This table holds calculated values of the maximum zone-centre phonon frequency without LO shift, density, formation energy and mean nearest-neighbour distance for 11 crystals that contain copper. All calculations used MACE-MPA-0 and were run in MACE 0.3.16.

| crystal | structure | max. phonon at Γ, no LO shift (cm⁻¹) | density (g/cm³) | formation energy (eV/atom) | mean nearest-neighbour distance (Å) |
|---|---|---|---|---|---|
| AlCuO2 | P4mm | 718.54 | 4.394 | -1.4501 | 1.9157 |
| InCuO | Cmme | 611.92 | 6.088 | -0.5407 | 2.0349 |
| CuHgPb2O4 | P4/mmm | 555.17 | 9.031 | -0.8461 | 2.1412 |
| Cu3Bi2PS6 | P-3m1 | 321.76 | 6.195 | -0.0537 | 2.5698 |
| Co2NiCu2 | R3m | 250.80 | 8.896 | 0.0176 | 2.4814 |
| Co3Cu2Pt3 | R3m | 242.69 | 13.797 | 0.0025 | 2.5643 |
| Cu3Ir | Pmm2 | 222.58 | 12.481 | 0.0878 | 2.6003 |
| TiCuPtMo9 | P4mm | 200.88 | 10.413 | 0.1119 | 2.7276 |
| CuPt8 | I4/mmm | 172.19 | 19.623 | -0.0476 | 2.7406 |
| NiCu2Ag3Sn2 | Pmm2 | 169.99 | 9.250 | 0.0473 | 2.7301 |
| Cu2AgSn | P2_1/m | 167.47 | 9.126 | 0.0439 | 2.6763 |

As a rule, the mean nearest-neighbour distance tends to be smaller where the maximum zone-centre phonon frequency without LO shift is higher. An example that does not fit is CuPt8, whose maximum zone-centre phonon frequency without LO shift (172.19 cm⁻¹) is higher than that of Cu2AgSn (167.47 cm⁻¹), although its mean nearest-neighbour distance (2.7406 Å) is larger than that of Cu2AgSn (2.6763 Å). Splitting the table helps here: 3 crystals contain oxygen, with a mean maximum zone-centre phonon frequency without LO shift of 628.54 cm⁻¹, while the other crystals average 218.55 cm⁻¹.